Data: Debye temperature, Young's modulus and lattice parameter a of 15 crystals with the zinc-blende structure, each value calculated in UPET with PET-OMat-S.

| crystal | elastic Debye temperature (K) | Young's modulus (GPa) | a (Å) |
|---|---|---|---|
| CuI | 160.62 | 33 | 6.0618 |
| HgS | 173.14 | 46 | 5.9985 |
| GaBi | 168.97 | 47 | 6.4722 |
| CdS | 225.42 | 49 | 5.9363 |
| GePb | 182.55 | 54 | 6.4494 |
| ZnSe | 270.45 | 71 | 5.7397 |
| ZnS | 352.95 | 87 | 5.4474 |
| SiSn | 314.09 | 89 | 6.0720 |
| AlP | 545.70 | 120 | 5.5081 |
| SiGe | 439.07 | 128 | 5.6002 |
| TiC | 519.77 | 137 | 4.7358 |
| TaC | 314.07 | 160 | 4.8351 |
| SnC | 470.96 | 211 | 5.0822 |
| GeC | 706.17 | 330 | 4.6031 |
| BP | 1020.91 | 337 | 4.5458 |

A larger lattice parameter a generally goes with a lower Young's modulus. GePb and HgS run against this tendency. GePb has the larger lattice parameter a, 6.4494 Å against 5.9985 Å, but its Young's modulus, 54 GPa, is higher than the 46 GPa of HgS. The values ZnS 5.4474 Å, CdS 5.9363 Å, HgS 5.9985 Å show the lattice parameter a rising at every step down the group. The lattice parameter a ranges from 4.5458 Å for BP to 6.4722 Å for GaBi. Of the crystals in the table, 4 contain carbon. Their mean lattice parameter a is 4.8140 Å, against 5.8029 Å for the remaining ones.